### Band gap, ionisation energy and electron affinity across films that contain selenium

Here are 13 films that contain selenium with their band gap, ionisation energy and electron affinity. These values come from PBEsol calculations run in CP2K. Before these calculations, the structures had been relaxed with a different method, PBE.

```
crystal          crystal structure                    film  band gap (eV)  ionisation energy (eV)  electron affinity (eV)
MgPbSeS(11-20)                 R3m                   6.1 Å            0.7                    4.52                    3.83
SrSnSe2(11-20)                R-3m                   8.8 Å            1.5                    4.11                    2.62
Cd6Te5Se(10-10)               P31m                   6.9 Å            1.7                    5.55                    3.87
NaBiSeS(100)                Pmn2_1                   8.4 Å            0.6                    4.47                    3.92
SnSe(001)                rock salt                   6.0 Å            0.7                    4.24                    3.57
Na3PSe4(100)               P-42_1c                  11.1 Å            1.4                    5.41                    4.00
Cd5Te4Se(010)                  R3m                   9.3 Å            1.3                    5.38                    4.08
MgZnSe2(11-20)                P3m1                   6.2 Å            2.4                    5.96                    3.59
Sc2GeTe3Se(010)               Imm2                   5.9 Å            0.4                    4.58                    4.13
LaCuSeO(100)                P4/nmm                   6.1 Å            1.0                    3.33                    2.32
TeSe(100)                       C2                  11.0 Å            0.6                    5.44                    4.81
Cs2Se3(100)                 Cmc2_1                   4.1 Å            1.4                    4.42                    3.02
Si2SeO3(0001)                    –  7 Å, Se at the surface            2.2                    6.39                    4.15
```

Of all the entries, LaCuSeO(100) has the smallest electron affinity (2.32 eV), while TeSe(100) has the largest (4.81 eV). On the whole, ionisation energy and electron affinity rise together here. Where the ionisation energy is higher, the electron affinity is usually larger as well. For MgZnSe2(11-20) and Sc2GeTe3Se(010), the ionisation energy is 5.96 eV and 4.58 eV, and the electron affinity is 3.59 eV and 4.13 eV. Here the crystal with the higher ionisation energy has the smaller electron affinity, against the tendency.